# Results for crystals of three elements: formation energies

This table holds calculated formation energies for 16 crystals of three elements. The calculations were done in VASP at the PBEsol level. Mind that the mean atomic mass is not calculated here. It is fixed by the chemical formula.

| crystal | structure | formation energy (eV/atom) | mean atomic mass (u) |
|---|---|---|---|
| Ti5VN6 | C2/m | −1.83 | 31.19 |
| Al4SbP3 | P-43m | −0.40 | 40.33 |
| TaVO5 | P2/m | −2.53 | 44.56 |
| HfGeO4 | I4_1/amd | −2.72 | 52.52 |
| HfGeO4 | P4/mmm | −2.28 | 52.52 |
| Nb4N2O | P-6m2 | −1.00 | 59.38 |
| Sr3InN3 | P6_3/m | −0.55 | 59.96 |
| Sr2Ir3O8 | R-3m | −1.51 | 67.68 |
| Mg3Te2Se | P-6m2 | −0.87 | 67.85 |
| Ge3Sn3C2 | R3m | 0.62 | 74.76 |
| Sn6SeS5 | P-3m1 | −0.46 | 79.29 |
| YGaRh3 | cubic perovskite | −0.11 | 93.47 |
| Ta2CN | Cm | −0.83 | 96.98 |
| Fe2SnPb | P-6m2 | 0.13 | 109.40 |
| SrPtRu | Imma | −0.25 | 127.92 |
| Hg2SnPb | Cmmm | 0.00 | 181.77 |

In most cases, the crystals with a higher formation energy are also those with a higher mean atomic mass. One exception is Al4SbP3. Its formation energy is higher than that of Sr2Ir3O8 (−0.40 eV/atom against −1.51 eV/atom), and still its mean atomic mass, at 40.33 u, is lower than that of Sr2Ir3O8, at 67.68 u. Another such case is Ge3Sn3C2 compared with SrPtRu. The formation energy of Ge3Sn3C2, 0.62 eV/atom, is higher than the −0.25 eV/atom found for SrPtRu, yet the mean atomic mass of Ge3Sn3C2 (74.76 u) is lower than that of SrPtRu (127.92 u). Averaged over the 5 crystals that contain oxygen, the formation energy is −2.01 eV/atom. The remaining crystals give a mean of −0.41 eV/atom.